For 9 crystals of space group Pmc2_1, the table reports the Debye temperature, volume per atom and formation energy. These are calculated values: UPET was used with PET-OMat-S throughout. Please keep in mind that the mean atomic mass follows from the formula alone and did not come out of the calculations.

```
crystal    elastic Debye temperature (K)  volume per atom (Å³)  mean atomic mass (u)  formation energy (eV/atom)
Al2PN                             650.49                14.998                 24.74                      −0.858
V2SiGe                            497.33                13.924                 50.65                      −0.237
CoNiSiGe                          445.35                12.692                 54.59                      −0.372
CoPdSi2                           475.00                13.286                 55.38                      −0.529
ZrPdSi2                           355.05                16.483                 63.45                      −0.565
ZrHfNb2N4                         582.06                11.355                 63.94                      −1.411
Pd2SiGe                           313.09                15.870                 78.39                      −0.471
VWGe4                             423.38                15.828                 87.55                      −0.032
ZrPtGe2                           243.33                18.347                107.89                      −0.506
```

The highest Debye temperature in the table belongs to Al2PN, at 650.49 K. The lowest belongs to ZrPtGe2, at 243.33 K. Looking at the mean atomic mass and the Debye temperature side by side, one tends to fall as the other rises. Compare ZrHfNb2N4 with CoNiSiGe. Although ZrHfNb2N4 has the higher mean atomic mass (63.94 u, against 54.59 u for CoNiSiGe), its Debye temperature of 582.06 K is higher than the 445.35 K of CoNiSiGe.